This entry gives maximum gap near the Fermi level and defect formation energy for 7 point defects in crystals that contain aluminium. The values come from PBE calculations in Quantum ESPRESSO.

```json
[
  {"crystal": "Al3Ga2In3N8", "crystal structure": "P3m1", "defect": "Al-on-In antisite (site 1 of 3), cell of 48 atoms", "max. gap near the Fermi level (eV)": 0.51, "defect formation energy (eV)": -3.508},
  {"crystal": "Sc2AlGaN4", "crystal structure": "P4/mmm", "defect": "Al-on-Ga antisite, cell of 32 atoms", "max. gap near the Fermi level (eV)": 0.38, "defect formation energy (eV)": -2.012},
  {"crystal": "AlIn3P4", "crystal structure": "Pmm2", "defect": "Al-on-In antisite (site 1 of 2), cell of 32 atoms", "max. gap near the Fermi level (eV)": 1.00, "defect formation energy (eV)": -0.730},
  {"crystal": "GaAlP2", "crystal structure": "P-4m2", "defect": "P-on-Al antisite, cell of 32 atoms", "max. gap near the Fermi level (eV)": 0.80, "defect formation energy (eV)": 3.131},
  {"crystal": "ScAl2InN4", "crystal structure": "R3m", "defect": "In-on-Sc antisite, cell of 32 atoms", "max. gap near the Fermi level (eV)": 1.80, "defect formation energy (eV)": 4.814},
  {"crystal": "ScAlGa2O6", "crystal structure": "Cm", "defect": "Ga vacancy (site 2 of 2), cell of 29 atoms", "max. gap near the Fermi level (eV)": 2.58, "defect formation energy (eV)": 8.474},
  {"crystal": "Mg2AlGa3O8", "crystal structure": "Cm", "defect": "Ga vacancy (4-fold site), cell of 27 atoms", "max. gap near the Fermi level (eV)": 2.56, "defect formation energy (eV)": 8.475}
]
```

For maximum gap near the Fermi level, the top value is 2.58 eV, for the Ga vacancy in ScAlGa2O6. The bottom value is 0.38 eV, for the Al-on-Ga antisite in Sc2AlGaN4. There is a tendency here. Crystals with a larger maximum gap near the Fermi level usually have a higher defect formation energy. An example that breaks the trend is the Al-on-In antisite in Al3Ga2In3N8, whose maximum gap near the Fermi level of 0.51 eV is larger than the 0.38 eV of the Al-on-Ga antisite in Sc2AlGaN4, but whose defect formation energy of -3.508 eV is lower than the -2.012 eV of the Al-on-Ga antisite in Sc2AlGaN4. Defects: neutral. Reference for exchanged atoms: the pure elements.